This brief covers 10 point defects in crystals that contain molybdenum. Their substitution energy, change in volume per atom and distance to the site's neighbours were calculated with r2SCAN+rVV10, run in the unnamed plane-wave code.

| crystal | crystal structure | defect | substitution energy (eV) | change in volume (%) | mean distance to neighbours (Å) |
|---|---|---|---|---|---|
| Ba3MoO6 | C2/m | Sr-doped, cell of 40 atoms | -0.8 | -1.674 | 2.4562 |
| Mo3Te4 | R-3 | Ti-doped, cell of 28 atoms | -0.8 | 0.044 | 2.8572 |
| NiMoO4 | P2/c | Fe-doped, cell of 24 atoms | -0.5 | 0.676 | 2.0338 |
| TaMoS4 | P-6m2 | W-doped, cell of 24 atoms | 0.2 | 0.080 | 2.4170 |
| NbMoN2 | P-6m2 | W-doped, cell of 36 atoms | 0.4 | 0.052 | 2.1384 |
| PtMo3 | Pm-3n | Ni-doped, cell of 32 atoms | 0.6 | -0.872 | 2.7158 |
| VMoN2 | P6_3/mmc | W-doped, cell of 32 atoms | 1.6 | 1.139 | 2.0812 |
| WMoS4 | P-3m1 | Br-doped, cell of 48 atoms | 2.0 | 0.438 | 2.6464 |
| MoTe2 | P6_3/mmc | K-doped, cell of 24 atoms | 3.7 | 6.629 | 3.1452 |
| MoS2 | P6_3/mmc | Li-doped, cell of 24 atoms | 4.6 | 0.678 | 2.4572 |

As a tendency, a higher substitution energy goes with a larger change in volume per atom. For Ni-doped PtMo3 and Fe-doped NiMoO4 the order is different: Ni-doped PtMo3 has the higher substitution energy (0.6 eV versus -0.5 eV), while its change in volume per atom (-0.872 %) is smaller than that of Fe-doped NiMoO4 (0.676 %). Averaged over the 3 crystals that contain sulfur, the substitution energy is 2.3 eV. The remaining crystals average 0.6 eV. The defects are neutral, and their energies are for atoms exchanged with the pure elements.